## Worked example with crystals that contain sulfur and their density and Poisson's ratio

We calculated the density and Poisson's ratio for 12 crystals that contain sulfur and collected the results in the table below. The method was PET-OMAD-S, and the program was UPET.

| crystal | structure | density (g/cm³) | Poisson's ratio |
|---|---|---|---|
| Ca3MgS4 | Pm-3m | 2.67 | 0.2199 |
| Mg2ZnCuS4 | P4mm | 3.93 | 0.2729 |
| Cd10Te8SeS | Pm | 5.75 | 0.3474 |
| LiBS2 | I-42d | 2.35 | 0.2551 |
| Cd4TeS3 | R-3m | 6.54 | 0.3185 |
| Hg5Se4S | R3m | 7.98 | 0.3778 |
| CdZnS2 | R3m | 4.59 | 0.3392 |
| MgAg2SnTe3S | Cc | 5.37 | 0.3461 |
| Cd4TeSe2S | P-42m | 5.56 | 0.3652 |
| Hg5Se4S | I-4m2 | 7.98 | 0.3784 |
| RbNbS3 | Amm2 | 3.88 | 0.3053 |
| La4Te3S | Pm-3m | 6.60 | 0.3883 |

When we sorted the crystals by Poisson's ratio, the density mostly rose along with it: where the Poisson's ratio was higher, the density was usually higher too. The trend breaks for MgAg2SnTe3S and Cd4TeS3. Although the Poisson's ratio of MgAg2SnTe3S is higher (0.3461, compared with 0.3185 for Cd4TeS3), the density of MgAg2SnTe3S is lower (5.37 g/cm³, compared with 6.54 g/cm³). It was also useful to average by group. For the 4 crystals that contain selenium, the mean density came to 6.82 g/cm³, compared with 4.49 g/cm³ for the remaining crystals.